# Table of maximum gap near the Fermi level and defect formation energy for point defects in crystals that contain zinc

Listed here are 10 point defects in crystals that contain zinc with their maximum gap near the Fermi level and defect formation energy, all calculated with r2SCAN+D4 using the unnamed code.

```json
[
  {"crystal": "Mg3Zn2O5", "crystal structure": "R-3m", "defect": "O vacancy (next to 6 Mg), cell of 39 atoms", "max. gap near the Fermi level (eV)": 1.250, "defect formation energy (eV)": 7.488},
  {"crystal": "Zn3HgS4", "crystal structure": "Pm", "defect": "Zn vacancy (site 3 of 3), +2% biaxial strain in the (010) plane, cell of 31 atoms", "max. gap near the Fermi level (eV)": 1.611, "defect formation energy (eV)": 4.312},
  {"crystal": "MgZn3O4", "crystal structure": "P3m1", "defect": "Zn interstitial, cell of 33 atoms", "max. gap near the Fermi level (eV)": 0.830, "defect formation energy (eV)": 4.209},
  {"crystal": "Zn7Te4S3", "crystal structure": "Imm2", "defect": "S vacancy (site 1 of 2), cell of 27 atoms", "max. gap near the Fermi level (eV)": 1.078, "defect formation energy (eV)": 4.031},
  {"crystal": "Zn3Ga2Se6", "crystal structure": "R3", "defect": "Zn vacancy, cell of 43 atoms", "max. gap near the Fermi level (eV)": 0.927, "defect formation energy (eV)": 2.993},
  {"crystal": "ZnCd5Se3S3", "crystal structure": "P3m1", "defect": "Se vacancy (site 2 of 3), cell of 47 atoms", "max. gap near the Fermi level (eV)": 1.289, "defect formation energy (eV)": 2.923},
  {"crystal": "Zn4Cd2Te3S3", "crystal structure": "Cm", "defect": "Te vacancy (site 1 of 3), cell of 35 atoms", "max. gap near the Fermi level (eV)": 1.524, "defect formation energy (eV)": 2.865},
  {"crystal": "MgZnCdTe3", "crystal structure": "P3m1", "defect": "Cd interstitial, cell of 25 atoms", "max. gap near the Fermi level (eV)": 0.497, "defect formation energy (eV)": 2.277},
  {"crystal": "Zn4SeS3", "crystal structure": "P-43m", "defect": "Se-on-S antisite, cell of 32 atoms", "max. gap near the Fermi level (eV)": 2.424, "defect formation energy (eV)": 0.429},
  {"crystal": "Zn2Cd2SeS3", "crystal structure": "P3m1", "defect": "Cd-on-Zn antisite (site 3 of 4), cell of 48 atoms", "max. gap near the Fermi level (eV)": 1.373, "defect formation energy (eV)": 0.164}
]
```

The defect formation energy ranges from 0.164 eV for the Cd-on-Zn antisite in Zn2Cd2SeS3 to 7.488 eV for the O vacancy in Mg3Zn2O5. In this table the maximum gap near the Fermi level and the defect formation energy show no clear relation. For the 4 crystals that contain selenium, the defect formation energy averages 1.627 eV. The remaining entries average 4.197 eV. The defects considered carry no charge, and their energies assume that atoms are exchanged with the pure elements.